Calculated density and mean nearest-neighbour distance of crystals that contain vanadium

This table gathers calculated values of density and mean nearest-neighbour distance for 8 crystals that contain vanadium. The calculations used SevenNet-0 and were run in SevenNet. We list the mean atomic mass for reference. It follows from the formula.

| crystal | density (g/cm³) | mean nearest-neighbour distance (Å) | mean atomic mass (u) |
|---|---|---|---|
| TiVO4 (Pmc2_1) | 2.664 | 1.816 | 27 |
| ZrTiVN3 (P3m1) | 6.277 | 2.131 | 39 |
| VMnAs2 (P-3m1) | 6.582 | 2.517 | 64 |
| Li8VO6 (R-3) | 2.648 | 1.943 | 13 |
| VGaNi2 (Heusler) | 8.102 | 2.512 | 60 |
| Nb2VRu3Si3 (Amm2) | 7.857 | 2.503 | 69 |
| TaV3N4 (Pmm2) | 8.485 | 2.107 | 49 |
| KNa2VF6 (Fm-3m) | 2.407 | 2.248 | 25 |

As a general tendency, the mean atomic mass is higher in crystals whose density is higher. The trend does not hold for TaV3N4 and VMnAs2. Although TaV3N4 has the higher density (8.485 g/cm³ versus 6.582 g/cm³), its mean atomic mass of 49 u is lower than the 64 u of VMnAs2. VMnAs2 has heavier atoms than TaV3N4, yet it is less dense. The reason is the volume per atom, 16.13 Å³ for VMnAs2 against 9.54 Å³ for TaV3N4.

These results do not tell us if every crystal listed can be made. Some exist only on paper.